**Point defects in crystals that contain zinc: distance to the site's neighbours and change in volume per atom**

For 20 point defects in crystals that contain zinc, the distance to the site's neighbours and change in volume per atom were calculated with PET-OMAD-S in UPET and collected in the table below.

```
crystal,crystal structure,defect,mean distance to neighbours (Å),change in volume (%)
LiZnN,half-Heusler,"Cd-doped, cell of 48 atoms",2.2672,3.6
MgZnO2,Cm,"H-doped, cell of 36 atoms",2.0161,0.3
Zn2SiGeN4,Pc,12.5% Al,1.9232,-0.4
SrZnPdSi2,I-4m2,"In-doped, cell of 25 atoms",2.6311,1.9
Mg3Zn2O5,I4/mmm,"Cd-doped, cell of 50 atoms",2.2508,1.7
La2Zn2SbAsO2,P4mm,"Al-doped, cell of 32 atoms",2.8063,1.0
MgZnSe2,R-3m,"Li-doped, cell of 28 atoms",2.7183,0.0
Zn3SeS2,R3m,25% Cl,2.6113,5.0
ZnCu2GeSe4,I-4,"Ag-doped, cell of 32 atoms",2.5587,1.6
ZnCdSe2,P-4m2,"Al-doped, cell of 32 atoms",2.4280,0.7
ZnO,zinc blende,"N-doped, cell of 32 atoms",1.9170,-0.2
SrZn13,Fm-3c,"Mg-doped, cell of 28 atoms",2.6746,1.5
Mg2Zn2AgAu,P-6m2,"Al-doped, cell of 36 atoms",2.5358,0.3
ZnCdTe2,R3m,"B-doped, cell of 28 atoms",2.3445,-2.3
Mg2Zn3Te5,R3m,"Cl-doped, cell of 40 atoms",2.7600,-0.6
MgZn3O4,P3m1,16.7% Al,1.8604,2.9
Zn2Cd2SeS3,Cm,"Ga-doped, cell of 32 atoms",2.3260,-1.0
ZnAu2SiO4,P-3m1,"S-doped, cell of 32 atoms",2.2457,-4.7
ZnIr2B2,I4/mmm,"Al-doped, cell of 25 atoms",2.7353,0.2
Zn3CdO4,P-4m2,"La-doped, cell of 32 atoms",2.3099,2.3
```

At the two ends of the range of distance to the site's neighbours stood Al-doped La2Zn2SbAsO2 with 2.8063 Å and MgZn3O4 with 16.7% Al with 1.8604 Å. The table showed no evident trend linking the distance to the site's neighbours to the change in volume per atom.